**Computed Poisson's ratio and elastic constant C33 for a set of crystals of four elements**

In what follows, 18 crystals of four elements are compared by their Poisson's ratio and elastic constant C33, all calculated with PET-OMAD-S in UPET 0.3.1.

| crystal | Poisson's ratio | C33 (GPa) |
|---|---|---|
| LuZnAlC2 (P-4m2) | 0.2729 | 336.5 |
| MgCd3Te2S2 (R3m) | 0.3597 | 77.2 |
| Cs2AuPCl6 (P4/mmm) | 0.2952 | 31.3 |
| Sr2Zn4InTl (R-3m) | 0.3281 | 63.8 |
| SiGePbC (R3m) | 0.2836 | 163.2 |
| B5SbAs2P2 (R3m) | 0.2004 | 306.5 |
| La2Cu2SnPb (P-6m2) | 0.2940 | 70.2 |
| Cd6Te2SeS3 (P3m1) | 0.3648 | 83.2 |
| AlB2SbP2 (I-4m2) | 0.2455 | 200.4 |
| TaNbVC3 (I4mm) | 0.2604 | 525.4 |
| YSc3Al3N7 (R3m) | 0.2147 | 479.4 |
| Mg2AlAgSe4 (I-42m) | 0.3594 | 63.2 |
| Zn2Cd2Te3Se (R3m) | 0.3327 | 81.7 |
| MgZn3HgS5 (R3m) | 0.3366 | 121.5 |
| Zr2VCN2 (I4mm) | 0.2539 | 513.5 |
| Mg2AlAgTe4 (I-42m) | 0.3374 | 51.8 |
| SnPbTeSe (R3m) | 0.3340 | 51.3 |
| Y2Sc2GaN5 (I4/mmm) | 0.2158 | 375.9 |

- In general, a higher elastic constant C33 goes with a lower Poisson's ratio, though not in every case.
- An exception appears with Cd6Te2SeS3 and Cs2AuPCl6. Although Cd6Te2SeS3 has the higher elastic constant C33 (83.2 GPa against 31.3 GPa), its Poisson's ratio of 0.3648 is higher than the 0.2952 of Cs2AuPCl6.
- At the top of the range in Poisson's ratio stands Cd6Te2SeS3 with 0.3648, while B5SbAs2P2, with 0.2004, sits at the bottom.